Below are volume per atom and degree of spin polarisation near the Fermi level of 8 crystals that contain vanadium. They come from r2SCAN+rVV10 calculations run in VASP.

| crystal | structure | volume per atom (Å³) | degree of spin polarisation (%) |
|---|---|---|---|
| VWSe2S2 | P3m1 | 19.170 | 49.6 |
| V2O3 | R-3c | 9.981 | 100.0 |
| NbVO4 | I-4m2 | 12.279 | 84.1 |
| VO2 | rutile | 9.698 | 100.0 |
| VSnS4 | C2/m | 20.669 | 88.1 |
| ZrVSe4 | P2/m | 22.972 | 65.1 |
| VPt2Te6 | C2/m | 25.811 | 18.9 |
| VPt2Se6 | C2/m | 20.965 | 45.9 |

Where the degree of spin polarisation near the Fermi level is higher, the volume per atom is usually smaller. One exception involves VSnS4 and VWSe2S2. Of the two, VSnS4 has the higher degree of spin polarisation near the Fermi level, 88.1 % to 49.6 %. Its volume per atom, at 20.669 Å³, is larger than the 19.170 Å³ of VWSe2S2. For the 3 crystals that contain oxygen, the mean degree of spin polarisation near the Fermi level is 94.7 %. For the rest it is 53.5 %.